### Calculated values of change in volume per atom and substitution energy for point defects in crystals that contain oxygen

In the table that follows, 8 point defects in crystals that contain oxygen are listed together with their change in volume per atom and substitution energy. These values were not measured but calculated, with SevenNet-l3i5+D3(BJ) in SevenNet.

\begin{tabular}{lrrrr}
\hline
crystal & crystal structure & defect & change in volume (\%) & substitution energy (eV) \\
\hline
LiTaO3 & R3c & Hf-doped, cell of 40 atoms & 2.6 & 1.05 \\
La2YAlO6 & R-3 & Lu-doped, cell of 40 atoms & -0.9 & -0.72 \\
ZrTiPb2O6 & Pmm2 & N-doped, cell of 40 atoms & 0.3 & 4.02 \\
ScIn2Cu3O6 & C2/m & N-doped, cell of 36 atoms & 0.4 & 3.58 \\
SrCO3 & R-3c & Cd-doped, cell of 40 atoms & -2.7 & 4.85 \\
Mg4ZnO5 & C2/m & Cl-doped, cell of 30 atoms & 5.6 & 4.90 \\
InGaZnO4 & R3m & Cd-doped, cell of 28 atoms & 3.5 & 3.55 \\
Ca3PbO & Pm-3m & Cl-doped, cell of 35 atoms & 2.7 & 2.99 \\
\hline
\end{tabular}

The values of the substitution energy were scattered without a clear pattern when set against the change in volume per atom. The substitution energy ranged from −0.72 eV for Lu-doped La2YAlO6 to 4.90 eV for Cl-doped Mg4ZnO5.